# Computed density, shear modulus, formation energy and lattice parameter a of crystals with the Heusler structure that contain cadmium

The values below were calculated, not measured. They cover density, shear modulus, formation energy and lattice parameter a for 8 crystals with the Heusler structure that contain cadmium and were obtained with PBE in VASP 6.6.1.

```
crystal,density (g/cm³),shear modulus (GPa),formation energy (eV/atom),a (Å)
PrMg2Cd,5.1,18,-0.161,7.3316
LiCd2Ru,8.1,32,0.088,6.4966
NaGa2Cd,5.3,6,-0.008,6.9914
PrMgCd2,6.4,23,-0.323,7.3840
ZrCdCu2,8.3,51,-0.159,6.4159
Li2LaCd,4.7,9,-0.102,7.2066
CdFeCo2,8.9,43,0.264,5.9664
SrCaCd2,4.7,16,-0.341,7.9227
```

The shear modulus ranged from 6 GPa for NaGa2Cd to 51 GPa for ZrCdCu2. Where the density was higher, the shear modulus was mostly higher too. NaGa2Cd and SrCaCd2 did not fit the tendency. NaGa2Cd had the higher density, 5.3 g/cm³ against 4.7 g/cm³, and still the lower shear modulus, 6 GPa against 16 GPa.